### Computed volume per atom and density for crystals that contain oxygen

We calculated the volume per atom and density of 12 crystals that contain oxygen. The method was PET-OMat-S. The calculations ran in UPET 0.3.1. Note the difference between the columns. The mean atomic mass follows from the formula, not from the calculations.

```
crystal    structure  mean atomic mass (u)  volume per atom (Å³)  density (g/cm³)
Li2IrReO6        R-3                 48.83                 10.18             7.96
Tl6TeO6          R-3                111.53                 23.75             7.80
CoNiPd2O4       C2/m                 49.31                 10.94             7.48
FeWO4           P2/c                 50.61                 11.83             7.10
Sr2NiIrO6       I4/m                 52.21                 12.59             6.89
ZnO           P6_3mc                 40.69                 12.40             5.45
YTiO3           P3m1                 36.95                 12.09             5.08
Ag2PdP2O7       C2/c                 41.34                 14.51             4.73
MoTe2O9         Cmmm                 41.26                 14.98             4.57
TiVO4         I4_1md                 27.13                 10.50             4.29
LiGaO2        Pna2_1                 27.17                 11.16             4.04
TiVO4         Pmc2_1                 27.13                 16.80             2.68
```

The density does not tell us much about the volume per atom here. To get the density, divide the mean atomic mass by the volume per atom. Take the mass in u and the volume in Å³. The factor 1.6605 then converts the result to g/cm³. The volume per atom ranges from 10.18 Å³ for Li2IrReO6 to 23.75 Å³ for Tl6TeO6.